## Computed formation energy and minimum optical phonon frequency for a set of crystals of three elements

The table below summarises the formation energy and minimum optical phonon frequency of 10 crystals of three elements. All values were obtained from r2SCAN+D3(BJ) calculations performed in VASP 6.6.1.

| crystal | formation energy (eV/atom) | min. optical phonon at Γ (cm⁻¹) |
|---|---|---|
| Al2TeSe (P6_3mc) | -0.59 | 18.36 |
| In2SeS (P-3m1) | -0.70 | 19.06 |
| WTeSe (P-3m1) | -0.32 | 22.19 |
| Ga2TeSe (P-6m2) | -0.52 | 26.98 |
| H3C4S (P2_1/c) | 0.01 | 37.44 |
| Bi4TeSe5 (Cm) | -0.41 | 38.96 |
| BiBrO (P4/nmm) | -1.39 | 60.78 |
| Al3Sb2As (I-4m2) | -0.31 | 64.22 |
| Al4AsP3 (R3m) | -0.69 | 73.35 |
| Al4PN3 (P-43m) | -1.17 | 252.95 |

Al4PN3 shows the highest minimum optical phonon frequency of the set (252.95 cm⁻¹). At the other end lies Al2TeSe, with 18.36 cm⁻¹. For the crystals listed, knowledge of the formation energy gives little indication of the minimum optical phonon frequency. Among the 5 crystals that contain selenium, the mean minimum optical phonon frequency is 25.11 cm⁻¹. The remaining crystals have a mean of 97.75 cm⁻¹.